We calculated the band gaps of 8 crystals that contain chlorine. The method was LDA, and the program was the unnamed code. The results are in the table. No calculation was needed for the mean atomic mass. The formula fixed it.

```
crystal     structure  band gap (eV)  mean atomic mass (u)
CsPb2Cl5       I4/mcm            3.6                  90.6
K2PtCl6         Fm-3m            1.5                  54.0
NbCl5            C2/m            2.1                  45.0
MgCl2            R-3m            5.4                  31.7
CaCl2        P4_2/mnm            5.1                  37.0
MnCl2            R-3m            0.9                  41.9
PdCl2            Pnnm            0.5                  59.1
KCl       zinc blende            4.6                  37.3
```

The band gap ranged from 0.5 eV for PdCl2 to 5.4 eV for MgCl2. A higher mean atomic mass generally went with a smaller band gap. This was a tendency, not a strict rule. Compare CsPb2Cl5 with MnCl2. The mean atomic mass of CsPb2Cl5 was 90.6 u, that of MnCl2 was 41.9 u. The band gap came to 3.6 eV and 0.9 eV. So the band gap of CsPb2Cl5 was larger, against the tendency.